The table lists maximum atomic spin moments for 6 crystals of four elements, calculated with optB86b-vdW+U in VASP 6.6.1. The geometries were taken from an earlier relaxation with PBEsol. Mean atomic masses are listed for reference. They follow from the formula alone.

```
crystal,max. spin moment of an atom (μB),mean atomic mass (u)
EuAlPtGe2 (Imm2),6.708,103.9
Gd4BiSbO4 (P4/mmm),6.848,102.4
EuAlGa2Pt (Imm2),6.705,102.7
ZrTiMn2O6 (R3),4.608,34.5
Gd4BiSbS4 (P4/mmm),6.876,108.8
Ti2AlBiO6 (R3),0.844,42.8
```

Gd4BiSbS4 tops the table in maximum atomic spin moment with 6.876 μB, while Ti2AlBiO6 comes last with 0.844 μB. In most pairs, the crystal with the higher mean atomic mass also has the larger maximum atomic spin moment. EuAlPtGe2 and Gd4BiSbO4 go against this. The mean atomic mass is 103.9 u for EuAlPtGe2 and 102.4 u for Gd4BiSbO4, while the maximum atomic spin moment is 6.708 μB for EuAlPtGe2 and 6.848 μB for Gd4BiSbO4, so EuAlPtGe2 has the smaller maximum atomic spin moment despite its higher mean atomic mass. A mean maximum atomic spin moment of 4.100 μB holds for the 3 crystals that contain oxygen, compared with 6.763 μB for the others.